# Calculated density and volume per atom of crystals of space group P4_2nm

We computed the density and volume per atom of 6 crystals of space group P4_2nm at the PET-OMat-S level in UPET, and the table gathers the values. The mean atomic mass listed alongside is simply derived from each formula.

| crystal | mean atomic mass (u) | density (g/cm³) | volume per atom (Å³) |
|---|---|---|---|
| TaNbGeO6 | 49 | 6.39 | 12.78 |
| TaNbZnO6 | 48 | 6.72 | 11.95 |
| ZrCuWO6 | 48 | 6.63 | 12.09 |
| MgTaNbO6 | 44 | 6.15 | 11.83 |
| MnO2 | 29 | 4.93 | 9.76 |
| CrO2 | 28 | 4.66 | 9.99 |

The volume per atom and the mean atomic mass largely go together in this set: a larger volume per atom usually comes with a higher mean atomic mass. CrO2 and MnO2 run against this pattern. CrO2 has the larger volume per atom (9.99 Å³ vs. 9.76 Å³), and still its mean atomic mass, 28 u, is lower than the 29 u found for MnO2. Of the crystals listed, 3 contain niobium. Their volume per atom averages 12.19 Å³, against 10.61 Å³ for the remaining ones.